Densities of states near the Fermi level of crystals that contain sulfur

Values of densities of states near the Fermi level for 8 crystals that contain sulfur. They were calculated in VASP with r2SCAN+rVV10. Before these calculations, all structures had been relaxed with PBE+D3(BJ). The mean atomic mass is given for reference. It follows directly from the formula.

```
crystal	mean atomic mass (u)	DOS within 0.2 eV of the Fermi level (states/eV per atom)
TaMoS4 (R3m)	68	0.364
HfTeS2 (P2_1/m)	93	0.037
ZrPdWS6 (Cm)	64	0.180
HfWTe2S2 (P-6m2)	114	0.458
TiNbSeS3 (P3m1)	53	0.471
MoSnSe3S (P3m1)	81	0.297
Re2SeS3 (P3m1)	91	0.756
TiSeS (P6_3mc)	53	0.193
```

No clear trend connects density of states near the Fermi level with mean atomic mass for these crystals. For density of states near the Fermi level, the top value is 0.756 states/eV per atom, for Re2SeS3. The bottom value is 0.037 states/eV per atom, for HfTeS2.